Maximum atomic spin moment and maximum gap near the Fermi level for point defects in crystals that contain fluorine

Below are maximum atomic spin moment and maximum gap near the Fermi level of 8 point defects in crystals that contain fluorine, all computed with HSE06 in the unnamed plane-wave code. All crystal structures had first been relaxed with PBEsol.

```
crystal,crystal structure,defect,max. spin moment of an atom (μB),max. gap near the Fermi level (eV)
CoF2,P4_2/mnm,"Fe-doped, −1.6% biaxial strain in the (001) plane, cell of 24 atoms",3.42,3.11
Fe2TeSO8F2,C2,"O interstitial, cell of 29 atoms",4.06,3.40
K2TiF6,P-3m1,"K vacancy, cell of 26 atoms",0.13,6.66
RbBF4,Cmcm,"Zn-doped, cell of 36 atoms",0.28,6.47
NaLiCr2F8,Immm,"Pb-doped, cell of 36 atoms",2.41,3.34
SrCaF4,P4/mmm,"Sr vacancy, cell of 47 atoms",0.23,8.36
MnNiF4,Cmmm,"Mn vacancy, cell of 23 atoms",4.19,1.93
CdPtF6,R-3,"Cd vacancy, cell of 31 atoms",0.26,2.77
```

A larger maximum atomic spin moment tends to go with a smaller maximum gap near the Fermi level. The O interstitial in Fe2TeSO8F2 and the Cd vacancy in CdPtF6 break the pattern. The maximum atomic spin moment of the O interstitial in Fe2TeSO8F2 is larger (4.06 μB against 0.26 μB), but its maximum gap near the Fermi level is larger (3.40 eV against 2.77 eV). The maximum gap near the Fermi level is largest for the Sr vacancy in SrCaF4, at 8.36 eV, and smallest for the Mn vacancy in MnNiF4, at 1.93 eV.